# Table of volume per atom, formation energy and net spin moment per atom for crystals that contain aluminium

We calculated the volume per atom, formation energy and net spin moment per atom of 9 crystals that contain aluminium with PBEsol, using VASP, and collected the results in this table. No calculation is needed for the mean atomic mass, since the formula fixes it.

```
crystal            volume per atom (Å³)  formation energy (eV/atom)  mean atomic mass (u)  net moment per atom (μB)
Al2Co5Cu3 (Pm)                   11.352                        0.06                    54                       0.6
AlFeBi2O6 (Fm-3m)                10.614                       -1.63                    60                       0.1
VAlO3 (R-3)                       9.224                       -2.70                    25                       0.4
TiTa8AlC6 (P-6m2)                12.776                       -0.59                   100                       0.0
AlGaFe4B4 (Cmmm)                  8.940                       -0.39                    36                       0.5
VAlCo2 (P4/mmm)                  11.492                       -0.39                    49                       0.5
PrAl2Au2 (P4/nmm)                19.819                       -0.70                   118                       0.5
Al2RuBiO6 (R3)                   10.442                       -1.95                    46                       0.1
AlCoNi2 (R-3m)                   11.205                       -0.12                    51                       0.5
```

In most cases, the crystals with a higher mean atomic mass also show a larger volume per atom. Compare AlFeBi2O6 with VAlCo2. Although the mean atomic mass of AlFeBi2O6 is higher (60 u against 49 u), its volume per atom is smaller, at 10.614 Å³ against 11.492 Å³. PrAl2Au2 comes out on top for volume per atom with 19.819 Å³, while AlGaFe4B4 sits at the bottom with 8.940 Å³.